### Worked example: c-axis product of resistivity and mean free path, elastic constant C44 and basal-plane Drude plasma energy of crystals of three elements

Here the c-axis product of resistivity and mean free path, elastic constant C44 and basal-plane Drude plasma energy of 6 crystals of three elements are shown. Each value was calculated in VASP, with PBEsol as the method.

```
crystal  structure  c-axis product of resistivity and mean free path (×10⁻¹⁶ Ω m²)  C44 (GPa)  basal-plane Drude plasma energy (eV)
TiNb2C3      P-3m1                                                             8.7      234.6                                   6.1
Zr2HfN3      P-3m1                                                             8.0      205.0                                   8.4
AlCuIr2       P3m1                                                            12.7       91.1                                   5.3
InCuPt2     P4/mmm                                                            11.5       83.4                                   4.5
GaAg2Au      P-6m2                                                            13.8       30.2                                   7.2
ZrTaSi2     P4/mmm                                                            13.8       27.9                                   4.3
```

In general, the elastic constant C44 tends to be lower where the c-axis product of resistivity and mean free path is larger. This is a tendency, not a strict rule. The trend does not hold everywhere. Compared with Zr2HfN3, TiNb2C3 has a larger c-axis product of resistivity and mean free path (8.7 ×10⁻¹⁶ Ω m² against 8.0 ×10⁻¹⁶ Ω m²), but its elastic constant C44 is higher (234.6 GPa against 205.0 GPa). For TiNb2C3, the elastic constant C44 is highest in the table, at 234.6 GPa. For ZrTaSi2, it is lowest, at 27.9 GPa.